The mean nearest-neighbour distance and density given here for 9 crystals that contain germanium are computed values. They come from PET-OMat-S calculations carried out with UPET. The column for mean atomic mass needs no calculation. The formula of each crystal determines it.

| crystal | structure | mean atomic mass (u) | mean nearest-neighbour distance (Å) | density (g/cm³) |
|---|---|---|---|---|
| SiGe3O8 | C2 | 31.16 | 1.7094 | 3.33 |
| Li2WGeO6 | R-3 | 36.63 | 1.9283 | 6.15 |
| Si6GeC | R3 | 31.64 | 2.1331 | 3.24 |
| Ni3PdSi2Ge2 | Pm | 60.49 | 2.3529 | 7.35 |
| Si4Ge | Imma | 36.99 | 2.3810 | 2.93 |
| SiGe4 | R-3m | 63.72 | 2.4504 | 4.58 |
| Ti3TaSi3Ge | Pm | 60.18 | 2.5134 | 6.52 |
| EuNiGe3 | I4mm | 85.71 | 2.5225 | 7.57 |
| ScMn6Ge6 | P6/mmm | 62.34 | 2.5371 | 7.30 |

The mean nearest-neighbour distance of ScMn6Ge6 is the largest in this set, at 2.5371 Å. At the other end, SiGe3O8 has a mean nearest-neighbour distance of 1.7094 Å. Crystals with a higher mean atomic mass tend to have a larger mean nearest-neighbour distance. The trend is not strict. The trend does not hold for Li2WGeO6 and Si6GeC. Li2WGeO6 has a higher mean atomic mass than Si6GeC (36.63 u and 31.64 u). Its mean nearest-neighbour distance of 1.9283 Å is still smaller than the 2.1331 Å of Si6GeC.